All values below are calculated results, not measurements: ionisation energy, minimum direct gap and electron affinity of 9 sheets that contain iodine, obtained with r2SCAN using GPAW. The input structures are PBEsol-relaxed.

| crystal | ionisation energy (eV) | minimum direct gap (eV) | electron affinity (eV) |
|---|---|---|---|
| NaGaI4 | 6.26 | 1.417 | 4.97 |
| ZrHfP2ICl | 5.80 | 1.461 | 4.44 |
| NaScI4 | 6.37 | 1.891 | 4.48 |
| NaInI4 | 6.55 | 2.018 | 4.70 |
| NaAlI4 | 6.14 | 2.384 | 3.97 |
| SnI2 | 5.96 | 2.715 | 3.62 |
| CdI2 | 6.61 | 3.178 | 3.64 |
| MgI2 | 6.69 | 4.807 | 2.37 |
| CaI2 | 7.00 | 4.950 | 2.67 |

The electron affinity of NaGaI4 is the largest in the set (4.97 eV), and that of MgI2 is the smallest (2.37 eV). As electron affinity goes up, minimum direct gap mostly goes down: entries with a larger electron affinity usually show a smaller minimum direct gap. NaInI4 and ZrHfP2ICl do not fit the tendency. The electron affinity of NaInI4 is larger (4.70 eV against 4.44 eV), while its minimum direct gap is larger (2.018 eV against 1.461 eV). Splitting the table, the 4 crystals that contain sodium average 4.53 eV in electron affinity, against 3.35 eV for all others.